Computed substitution energy, change in volume per atom and distance to the site's neighbours for carbon-doped crystals

Here we have 8 carbon-doped crystals. For each one, the substitution energy, change in volume per atom and distance to the site's neighbours were calculated with PET-OMAD-S in UPET.

\begin{tabular}{lrrrrr}
\hline
crystal & crystal structure & defect & substitution energy (eV) & change in volume (\%) & mean distance to neighbours (Å) \\
\hline
Ca4In2N & I4\_1/amd & C-doped, cell of 28 atoms & 3.6 & 1.876 & 2.435 \\
In5As3P2 & R3m & C-doped, cell of 30 atoms & 3.2 & -2.756 & 2.239 \\
Cu3N & ReO3 type & C-doped, cell of 32 atoms & 1.1 & 0.326 & 1.881 \\
MoP & WC type & C-doped, cell of 36 atoms & 2.2 & -1.437 & 2.325 \\
Si3Ge & R3m & C-doped, cell of 48 atoms & 1.0 & -2.824 & 1.989 \\
Si & Ia-3 & C-doped, cell of 64 atoms & 1.0 & -2.119 & 1.967 \\
TaNbN2 & P-6 & C-doped, cell of 36 atoms & 2.0 & 0.319 & 2.141 \\
SiGe & Pmm2 & C-doped, cell of 24 atoms & 1.4 & -5.253 & 2.027 \\
\hline
\end{tabular}

Take the 3 crystals that contain silicon as one group. Their substitution energy averages 1.1 eV. Everything else averages 2.4 eV. Now compare the distance to the site's neighbours with the substitution energy. Crystals whose distance to the site's neighbours is larger mostly have a higher substitution energy too. This is a tendency, not a strict rule. C-doped Si3Ge and C-doped Cu3N break the pattern. The distance to the site's neighbours of C-doped Si3Ge is larger: 1.989 Å against 1.881 Å. But its substitution energy is lower: 1.0 eV against 1.1 eV. These are neutral defects. Their energies count atoms as exchanged with the pure elements.